**Data set: point defects in crystals that contain tin and their change in volume per atom, maximum gap near the Fermi level and maximum atomic spin moment**

The change in volume per atom, maximum gap near the Fermi level and maximum atomic spin moment of 7 point defects in crystals that contain tin are given below. These values come from calculations with rev-vdW-DF2 in VASP.

```
crystal	crystal structure	defect	change in volume (%)	max. gap near the Fermi level (eV)	max. spin moment of an atom (μB)
SnCl2	Pnma	O-doped, cell of 24 atoms	1.3	2.1	0.3
SiSn2S4	P2_1/c	Au-doped, cell of 28 atoms	0.0	1.0	0.2
BaSnF4	P4/nmm	In-doped, cell of 24 atoms	-0.5	1.9	0.4
SnPb3O4	P4mm	Cu-doped, cell of 32 atoms	-0.8	0.7	0.5
SnSeS	P3m1	11.1% As	-1.3	0.3	0.2
PtSnS4	P3m1	Cr-doped, cell of 24 atoms	-1.7	0.4	2.6
MgSnO3	R3m	Al-doped, +2% biaxial strain in the (0001) plane, cell of 35 atoms	-2.2	0.4	0.2
```

We look for a trend between the maximum gap near the Fermi level and the maximum atomic spin moment. This table shows none.